Band gap, electron affinity and ionisation energy across a set of films that contain nitrogen

VASP was used with r2SCAN to calculate band gap, electron affinity and ionisation energy. The calculations cover 19 films that contain nitrogen. The table below gives the results.

| crystal | crystal structure | film | band gap (eV) | electron affinity (eV) | ionisation energy (eV) |
|---|---|---|---|---|---|
| ScBN2(11-20) | P3m1 | 9.1 Å | 1.317 | 1.29 | 2.60 |
| YSc2N3(001) | Cmcm | 4.7 Å | 1.060 | 2.14 | 3.20 |
| Sc3AlN4(11-20) | R-3m | 4.6 Å | 0.282 | 3.19 | 3.47 |
| Sc4AlGaN6(010) | C2/m | 9.2 Å | 1.391 | 2.17 | 3.56 |
| MgMoN2(11-20) | P6_3/mmc | 7.2 Å | 0.224 | 3.43 | 3.65 |
| YSc4N5(100) | C2/m | 13.9 Å | 0.576 | 3.32 | 3.89 |
| Sc4InN5(110) | I4/mmm | 6.8 Å | 1.373 | 2.56 | 3.93 |
| Sc2InN3(010) | Immm | 6.9 Å | 1.545 | 2.57 | 4.12 |
| MgCd2C3N6(010) | C2/m | 10.3 Å | 2.652 | 2.47 | 5.12 |
| Hf2N2O(101) | I4/mmm | 11.2 Å | 2.762 | 2.42 | 5.19 |
| Al2In2P3N(11-20) | P3m1 | 9.6 Å | 1.125 | 4.33 | 5.45 |
| InAlN2(11-20) | P3m1 | 6.6 Å | 1.223 | 4.23 | 5.45 |
| GaInAsN(11-20) | R3m | 3.6 Å | 1.679 | 3.78 | 5.46 |
| AlGa3P2N2(010) | Cm | 8.8 Å | 1.717 | 3.84 | 5.55 |
| Si2SnN4(010) | P2_1/m | 7.6 Å | 0.314 | 5.45 | 5.77 |
| GaAlN2(100) | Pca2_1 | 5.4 Å | 2.620 | 3.21 | 5.83 |
| GaN(110) | zinc blende | 11.1 Å | 1.920 | 4.00 | 5.92 |
| AlGa4InN6(010) | Cm | 9.8 Å | 2.099 | 4.13 | 6.23 |
| ZrBN2Cl(100) | I-4m2 | 7.8 Å | 2.719 | 3.93 | 6.65 |

The largest electron affinity in the table is that of Si2SnN4(010), 5.45 eV. The smallest is that of ScBN2(11-20), 1.29 eV. The ionisation energy and the electron affinity mostly rise together. Where the ionisation energy is higher, the electron affinity is usually larger too. Compare Hf2N2O(101) with MgMoN2(11-20). The ionisation energy is 5.19 eV for Hf2N2O(101) and 3.65 eV for MgMoN2(11-20), so it is higher for Hf2N2O(101). The electron affinity is 2.42 eV for Hf2N2O(101) and 3.43 eV for MgMoN2(11-20), which is smaller for Hf2N2O(101). Compare Si2SnN4(010) with GaAlN2(100). Their ionisation energy values, 5.77 eV and 5.83 eV, are nearly the same. Their electron affinity values, 5.45 eV and 3.21 eV, are clearly different.